### Fermi velocity, maximum atomic spin moment and degree of spin polarisation near the Fermi level computed for crystals that contain cobalt

Below are calculated values of the Fermi velocity, maximum atomic spin moment and degree of spin polarisation near the Fermi level for 10 crystals that contain cobalt, obtained with WC in FLEUR. We took structures that had already been relaxed with PBE. The mean atomic mass needs no calculation, as it follows from the formula alone.

| crystal | mean Fermi velocity (×10⁵ m/s) | mean atomic mass (u) | max. spin moment of an atom (μB) | degree of spin polarisation (%) |
|---|---|---|---|---|
| Zn2CoMo (P4/mmm) | 2.522 | 71.4 | 1.48 | 54 |
| Co2NiRu (P4/mmm) | 2.506 | 69.4 | 1.42 | 6 |
| CoPd (R-3m) | 3.356 | 82.7 | 1.96 | 75 |
| Co2CuAg (P-6m2) | 3.119 | 72.3 | 1.77 | 69 |
| Co3Pd (P-6m2) | 2.892 | 70.8 | 1.83 | 69 |
| CoAu (P4/mmm) | 2.917 | 128.0 | 1.79 | 74 |
| TiCoCuPt (P4mm) | 2.503 | 91.4 | 0.52 | 23 |
| CrCo2Si (Heusler) | 1.940 | 49.5 | 1.96 | 99 |
| MnCoB2 (Amm2) | 2.144 | 33.9 | 1.53 | 32 |
| TiCo2Ag (P-6m2) | 3.139 | 68.4 | 0.65 | 7 |

At one end of the range sits CrCo2Si, whose degree of spin polarisation near the Fermi level is 99 %, and at the other end sits Co2NiRu, with 6 %. As a rule, though not in every case, the crystals with a larger maximum atomic spin moment are also those with a higher degree of spin polarisation near the Fermi level. Co2NiRu and TiCoCuPt run against this tendency. Although the maximum atomic spin moment of Co2NiRu is larger, 1.42 μB as against 0.52 μB, its degree of spin polarisation near the Fermi level (6 %) is lower than that of TiCoCuPt (23 %).